## Computed values of density of states near the Fermi level, Fermi velocity and net spin moment per atom for crystals that contain palladium

The following values of density of states near the Fermi level, Fermi velocity and net spin moment per atom were computed for 15 crystals that contain palladium. All calculations were performed with TPSS in VASP 6.6.1. The geometries were taken from an earlier relaxation carried out with PBEsol.

```
crystal	structure	DOS within 0.2 eV of the Fermi level (states/eV per atom)	mean Fermi velocity (×10⁵ m/s)	net moment per atom (μB)
NiPd	P-3m1	1.80	2.2	0.5
CoNi2Pd	Pmm2	1.35	2.2	0.9
Ni3Pd	Pmmm	1.48	2.4	0.6
CoPd3	Cu3Au type	1.56	2.5	0.8
CoNi2Pd	P-6m2	1.20	2.8	0.8
NiPd	R-3m	1.33	3.1	0.5
Fe2CoPd	Cmmm	0.82	3.2	1.9
MnFePdPt	Pmmm	1.03	3.2	1.8
FePd3	Cu3Au type	0.83	3.2	1.1
FePd	P-3m1	0.91	3.3	1.6
CoPd	WC type	0.98	3.5	1.1
MnNiPdPt	Pmmm	0.79	3.7	1.2
FePd	NiAs type	0.77	3.8	1.6
FeCoNiPd	Pmmm	0.53	4.4	1.4
MnPd2Ge	Heusler	0.47	5.9	1.0
```

If Fe2CoPd is compared with FePd3, the values of density of states near the Fermi level, 0.82 states/eV per atom and 0.83 states/eV per atom, are seen to be close, while those of net spin moment per atom, 1.9 μB and 1.1 μB, are not. On the whole, a higher density of states near the Fermi level is accompanied by a smaller net spin moment per atom, though some exceptions occur. An exception to this is found in MnFePdPt and MnPd2Ge. The density of states near the Fermi level of MnFePdPt is higher (1.03 states/eV per atom against 0.47 states/eV per atom), yet its net spin moment per atom is larger, at 1.8 μB compared with 1.0 μB. The table may be divided into the 6 crystals that contain iron and the others. The mean net spin moment per atom is 1.6 μB in the first group and 0.8 μB in the second.